The table lists the longitudinal speed of sound, shear modulus and lattice parameter a of 8 crystals of space group Fm-3m, calculated with MEAM in LAMMPS 22 Jul 2025. Mean atomic masses come directly from the formulas, not from the calculations.

```
crystal  longitudinal speed of sound (km/s)  mean atomic mass (u)  shear modulus (GPa)   a (Å)
CoNi7                                 6.000                  58.7                 94.2  7.0504
Co7Pt                                 5.617                  76.0                 86.2  7.2868
Fe3Ni                                 5.694                  56.6                 66.2  5.7141
CoPt7                                 4.244                 178.1                 69.9  7.7789
MnFeCo6                               5.993                  58.0                 79.4  7.1136
Fe3Co                                 6.114                  56.6                 79.8  5.7089
MnFeNi6                               5.716                  57.9                 75.2  7.1185
Co7Ni                                 6.135                  58.9                 92.8  7.0660
```

The highest longitudinal speed of sound in the table belongs to Co7Ni (6.135 km/s), the lowest to CoPt7 (4.244 km/s). Crystals with a larger lattice parameter a mostly have a lower longitudinal speed of sound. MnFeCo6 goes against this tendency. Its lattice parameter a is larger than that of Fe3Ni (7.1136 Å against 5.7141 Å), yet its longitudinal speed of sound is higher (5.993 km/s against 5.694 km/s).